## Density, mean nearest-neighbour distance and band gap in crystals that contain sulfur

This entry lists 10 crystals that contain sulfur together with their density, mean nearest-neighbour distance and band gap, which I obtained from r2SCAN calculations in VASP. I did not calculate the mean atomic mass. It comes from the chemical formula alone.

\begin{tabular}{lrrrrr}
\hline
crystal & structure & mean atomic mass (u) & density (g/cm³) & mean nearest-neighbour distance (Å) & band gap (eV) \\
\hline
CaAgAuSiS4 & C2 & 62.66 & 4.65 & 2.29 & 1.13 \\
Nb2CS & P6\_3/mmc & 57.47 & 6.92 & 2.31 & 0.00 \\
SrS2 & I4/mcm & 50.58 & 3.49 & 2.44 & 1.70 \\
Rh3Pb2S2 & R-3m & 112.46 & 9.79 & 2.47 & 0.00 \\
Ba2Li2CS & P-6m2 & 55.44 & 4.20 & 2.61 & 0.70 \\
MnCu2SiS4 & Pmn2\_1 & 42.29 & 3.82 & 2.21 & 1.24 \\
Ga3Te2S & P-3m1 & 82.74 & 6.06 & 2.79 & 0.00 \\
CdS & wurtzite & 72.23 & 4.71 & 2.55 & 1.62 \\
CdS & P4\_2/mnm & 72.23 & 4.49 & 2.52 & 1.71 \\
KS3Br & R3m & 43.04 & 2.20 & 2.50 & 1.84 \\
\hline
\end{tabular}

Of all entries, Rh3Pb2S2 comes out with the highest density (9.79 g/cm³), while KS3Br has the lowest (2.20 g/cm³). I see the mean atomic mass and the density rising together in most cases: a crystal with a higher mean atomic mass usually has a higher density. Compare CdS (P4_2/mnm) with Nb2CS: the first has the higher mean atomic mass (72.23 u against 57.47 u) and still the lower density (4.49 g/cm³ against 6.92 g/cm³). CdS (P4_2/mnm) has the heavier atoms of the two and is still less dense than Nb2CS. The reason is that its atoms take up more room: 26.7 Å³ per atom against 13.8 Å³.